Below are calculated values of volume per atom and density for 16 crystals that contain germanium. All calculations used SevenNet-l3i5 in SevenNet.

| crystal | volume per atom (Å³) | density (g/cm³) |
|---|---|---|
| HfSiGeSnO8 (I-4) | 10.36 | 7.022 |
| CaGe2O5 (C2/c) | 11.87 | 4.640 |
| Si4GeC3 (P-43m) | 12.87 | 3.563 |
| HgGeSnO (R3m) | 24.60 | 6.885 |
| SrZn2Ge2 (I4/mmm) | 21.10 | 5.725 |
| Sc2Ge2Te4S (Cm) | 28.28 | 5.073 |
| SiGePb4 (P4/mmm) | 29.99 | 8.577 |
| Mo3Ge (Pm-3n) | 15.33 | 9.761 |
| WSiGe (P3_212) | 14.41 | 10.928 |
| SiGe (Cmc2_1) | 23.71 | 3.527 |
| GeO2 (P3_221) | 14.41 | 4.019 |
| CoNiGe (P6_3/mmc) | 11.71 | 8.994 |
| TiCo4Ge (P-6m2) | 11.77 | 8.379 |
| Ag2GeS3 (Cmc2_1) | 23.06 | 4.615 |
| Pd2SiGe (P2_1/m) | 15.97 | 8.153 |
| SiGeO4 (Pmma) | 19.14 | 2.381 |

SiGePb4 has the largest volume per atom in the table, 29.99 Å³, and HfSiGeSnO8 the smallest, 10.36 Å³. The density does not follow the volume per atom in any clear way here. Density is the mean atomic mass divided by the volume per atom. With mass in u and volume in Å³, multiplying by 1.6605 gives g/cm³. The volume per atom of CaGe2O5, 11.87 Å³, is close to that of TiCo4Ge, 11.77 Å³. Their densities differ clearly: 4.640 g/cm³ against 8.379 g/cm³.